Calculated minimum direct gaps for crystals that contain zirconium

This table covers 6 crystals that contain zirconium. Its columns give the minimum direct gaps. The numbers come from LDA calculations run in Quantum ESPRESSO. The structures used here were not relaxed with the same method. They were relaxed beforehand with rev-vdW-DF2. One column is different from the others. The mean atomic mass comes from the formula, not from the calculations.

| crystal | structure | minimum direct gap (eV) | mean atomic mass (u) |
|---|---|---|---|
| ZrSn3Se5S3 | P3m1 | 0.79 | 78 |
| ZrSeS | P3m1 | 1.13 | 67 |
| ZrGeCl6 | P-31m | 2.43 | 47 |
| ZrHfSn2Se4S4 | P3m1 | 0.85 | 79 |
| ZrSnCl6 | P-31m | 2.38 | 53 |
| Zr2SeS3 | P3m1 | 0.91 | 60 |

Which crystal has the largest minimum direct gap? The answer is ZrGeCl6, with 2.43 eV. The smallest minimum direct gap is found for ZrSn3Se5S3, with 0.79 eV. The minimum direct gap and the mean atomic mass tend to move in opposite directions. Where the minimum direct gap is larger, the mean atomic mass is usually lower. A few crystals may not follow this. Take ZrSeS and Zr2SeS3 as a counterexample. Their minimum direct gap values are 1.13 eV and 0.91 eV. Their mean atomic mass values are 67 u and 60 u. So ZrSeS has the larger minimum direct gap, but its mean atomic mass is higher.